## Crystals that contain nickel: calculated effective electron mass, band gap and effective hole mass

Calculations with PBE in CP2K 2026.2 supply the effective electron mass, band gap and effective hole mass of 10 crystals that contain nickel, and the table collects the results. Unlike the other columns, the mean atomic mass is not computed from the calculations. It is fixed by the formula alone.

| crystal | structure | electron mass (mₑ) | band gap (eV) | mean atomic mass (u) | hole mass (mₑ) |
|---|---|---|---|---|---|
| Na2NiCl4 | Pbam | 2.52 | 1.4 | 35.2 | 2.22 |
| TiNiSi | half-Heusler | 0.93 | 0.8 | 44.9 | 1.12 |
| Rb3KNi2O4 | Amm2 | 6.68 | 1.1 | 47.7 | 1.71 |
| TiNiGe | half-Heusler | 0.94 | 0.6 | 59.7 | 0.88 |
| ZrNiGe | half-Heusler | 0.68 | 0.7 | 74.2 | 0.58 |
| LuNiP | half-Heusler | 0.64 | 0.5 | 88.2 | 0.21 |
| HfNiSi | half-Heusler | 0.66 | 0.7 | 88.4 | 0.66 |
| Zr4Ni3PdSn4 | P-43m | 0.53 | 0.3 | 93.5 | 0.56 |
| Zr4NiPd3Sn4 | P-43m | 0.51 | 0.4 | 101.5 | 0.55 |
| HfNiGe | half-Heusler | 0.65 | 0.6 | 103.3 | 0.51 |

The effective electron mass ranges from 0.51 mₑ for Zr4NiPd3Sn4 up to 6.68 mₑ for Rb3KNi2O4, so these two crystals mark the smallest and the largest effective electron mass in the table. A general trend links the two properties, in that a larger band gap usually comes with a larger effective electron mass. A counterexample is provided by ZrNiGe, whose band gap of 0.7 eV is larger than the 0.6 eV of TiNiGe, while its effective electron mass (0.68 mₑ) is nevertheless smaller than the 0.94 mₑ of TiNiGe. A clear group trend appears in TiNiGe 0.94 mₑ, ZrNiGe 0.68 mₑ, HfNiGe 0.65 mₑ: as one element is exchanged for its heavier neighbour in the same group, the effective electron mass drops at every step.

These calculations cannot tell us whether each of the crystals can be made, and some of them have so far existed only on paper.